Outward shift of the neighbours, defect formation energy and maximum atomic spin moment of point defects in crystals that contain sulfur

For 9 point defects in crystals that contain sulfur, I ran PBE calculations in the unnamed plane-wave code and collected the outward shift of the neighbours, defect formation energy and maximum atomic spin moment in the table below.

| crystal | crystal structure | defect | mean outward shift of neighbours (Å) | defect formation energy (eV) | max. spin moment of an atom (μB) |
|---|---|---|---|---|---|
| KCrP2S7 | C2 | S vacancy (site 4 of 4), cell of 32 atoms | −0.2 | 1.047 | 2.63 |
| LiAuS | Fddd | S-on-Au antisite, cell of 24 atoms | 0.2 | 1.283 | 0.18 |
| TiSeS | – | S vacancy, sheet, cell of 35 atoms | 0.4 | 1.836 | 0.08 |
| Cr2CdS4 | spinel | S vacancy, cell of 27 atoms | −0.3 | 2.676 | 2.75 |
| Cr4AlCuS8 | F-43m | Cr vacancy, cell of 27 atoms | 0.1 | 3.056 | 2.63 |
| Rb2MnS2 | Ibam | S vacancy, cell of 29 atoms | −0.1 | 4.006 | 4.07 |
| MgCdS2 | P3m1 | Cd vacancy, cell of 35 atoms | 0.0 | 4.234 | 0.24 |
| Mg6ZnS7 | R-3m | S-on-Mg antisite (site 3 of 3), cell of 42 atoms | 0.1 | 5.773 | 0.57 |
| MgS | P3m1 | Mg vacancy (site 3 of 8), cell of 63 atoms | 0.2 | 5.800 | 0.38 |

The S vacancy in Rb2MnS2 has the largest maximum atomic spin moment in the table at 4.07 μB, and the S vacancy in TiSeS the smallest maximum atomic spin moment at 0.08 μB. There is a tendency for the maximum atomic spin moment to be smaller where the outward shift of the neighbours is larger.

An exception to this is the Cr vacancy in Cr4AlCuS8 compared with the Cd vacancy in MgCdS2. Its outward shift of the neighbours is larger (0.1 Å against 0.0 Å), and still its maximum atomic spin moment (2.63 μB) is larger than that of the Cd vacancy in MgCdS2 (0.24 μB). Split the table into the 3 crystals that contain chromium and the others: the mean maximum atomic spin moment is 2.67 μB for the first group and 0.92 μB for the second.

The defect energies are for neutral defects, with atoms exchanged against the pure elements.